For 9 crystals of space group R3m we calculated elastic constant C11, volume per atom and elastic constant C13 with PET-OMAD-S, using UPET, and collected the results in the table.

| crystal | C11 (GPa) | volume per atom (Å³) | C13 (GPa) |
|---|---|---|---|
| ZrTi4Nb3N8 | 439.3 | 10.063 | 206 |
| Ta2Nb2C3 | 420.1 | 12.166 | 174 |
| Be4CdS5 | 136.4 | 15.996 | 43 |
| CdSnAsP | 77.0 | 26.756 | 39 |
| Ga3In2As4N | 39.0 | 22.503 | 38 |
| Si9Sn5 | 104.0 | 24.801 | 37 |
| Be2Pb2As3P | 101.3 | 22.383 | 35 |
| Hg4Te3Se | 62.5 | 33.170 | 30 |
| ZnInSbTe | 76.0 | 31.497 | 25 |

- ZrTi4Nb3N8 tops the table in elastic constant C11 with 439.3 GPa, while Ga3In2As4N comes last with 39.0 GPa.
- There is a tendency for the elastic constant C11 to be lower in crystals whose volume per atom is larger.
- An exception appears with CdSnAsP (volume per atom 26.756 Å³, elastic constant C11 77.0 GPa) and Ga3In2As4N (volume per atom 22.503 Å³, elastic constant C11 39.0 GPa): the crystal with the larger volume per atom, CdSnAsP, has the higher elastic constant C11.